The table covers 9 crystals of two elements. Its columns give the c/a ratio, volume per atom and width of the top valence band, computed with PBE in the unnamed code. Bear in mind that the mean atomic mass is not a computed value. The formula fixes it.

```
crystal,c/a,volume per atom (Å³),top valence band width (eV),mean atomic mass (u)
Mg3Sb2 (P-3m1),1.582,26.6,2.47,63
SiO2 (P4_12_12),1.396,15.3,0.63,20
WO3 (P6/mmm),0.514,15.3,1.07,58
CdS (wurtzite),1.628,26.0,1.55,72
GeO2 (P3_121),1.132,14.4,0.24,35
La2O3 (P-3m1),1.570,16.6,0.36,65
AlAs (wurtzite),1.644,23.5,2.43,51
ZrO2 (P4_2/nmc),1.459,11.6,0.87,41
AgI (wurtzite),1.635,36.4,1.22,117
```

Compare the width of the top valence band with the volume per atom. In most cases the crystal whose width of the top valence band is larger also has the larger volume per atom. AlAs is an exception. Its width of the top valence band is larger than that of AgI (2.43 eV against 1.22 eV). Yet its volume per atom is smaller: 23.5 Å³ against 36.4 Å³.